The table below lists the effective electron mass and band gap of 11 crystals that contain phosphorus, as calculated with LDA in FLEUR MaX-R8.1. The calculations use structures that had previously been relaxed with PBEsol. Unlike the other columns, the mean atomic mass was not calculated but taken from the formula.

| crystal | structure | electron mass (mₑ) | mean atomic mass (u) | band gap (eV) |
|---|---|---|---|---|
| Ca3P2 | P-3m1 | 0.604 | 36.4 | 0.84 |
| GaP | zinc blende | 0.313 | 50.3 | 1.43 |
| LuNiP | half-Heusler | 0.609 | 88.2 | 0.53 |
| Na3P | P6_3/mmc | 0.066 | 25.0 | 0.37 |
| Li4PH | I4_1/a | 0.330 | 10.0 | 1.07 |
| Li3P | P6_3/mmc | 0.286 | 12.9 | 0.59 |
| CaLiP | P-62m | 0.346 | 26.0 | 1.23 |
| FeP2 | Pnnm | 1.144 | 39.3 | 0.37 |
| In3BP4 | P-43m | 0.280 | 59.9 | 0.45 |
| AlBP2 | P-4m2 | 0.445 | 24.9 | 0.53 |
| SrZn2P2 | P-3m1 | 0.317 | 56.1 | 0.68 |

Knowing the mean atomic mass of a crystal in this table tells us little about its effective electron mass. Looking down the column for effective electron mass, we find the largest value for FeP2 (1.144 mₑ) and the smallest for Na3P (0.066 mₑ). Band gaps calculated with LDA are usually smaller than measured ones.